# Bulk modulus, Young's modulus and Poisson's ratio across crystals that contain nickel

Below are 12 crystals that contain nickel. For each one, the table gives bulk modulus, Young's modulus and Poisson's ratio. The values come from SevenNet-0 calculations in SevenNet.

```
crystal             bulk modulus (GPa)  Young's modulus (GPa)  Poisson's ratio
Cs2NiPd2Se4 (Fmmm)                  15                   16.0           0.3250
Fe3Ni4 (C2/m)                       79                  101.3           0.2873
NiGe2 (fluorite)                   100                   49.0           0.4187
InNiCu (P3m1)                      122                   49.0           0.4330
NiPtSiGe (Pmn2_1)                  140                   75.4           0.4105
Fe2CoNi (Pmm2)                     153                  131.9           0.3564
NiPd (WC type)                     165                  132.2           0.3664
ZrCoNiSi2 (I-4m2)                  171                  133.5           0.3695
Fe2NiPt3 (P2/m)                    172                  139.2           0.3651
AlNi (CsCl type)                   172                   99.1           0.4041
Ni2PdPt (Pmm2)                     211                  132.8           0.3950
Ni3Ir (Pmm2)                       245                  192.8           0.3688
```

Ni3Ir has the highest bulk modulus, at 245 GPa. Cs2NiPd2Se4 has the lowest, at 15 GPa. Crystals with a higher Young's modulus mostly have a higher bulk modulus as well. The tendency does not hold for NiPd and AlNi. The Young's modulus is 132.2 GPa for NiPd and 99.1 GPa for AlNi. The bulk modulus is 165 GPa for NiPd and 172 GPa for AlNi, so lower for NiPd.

Keep in mind that some of these crystals exist only on paper. The calculations do not show which ones can be made.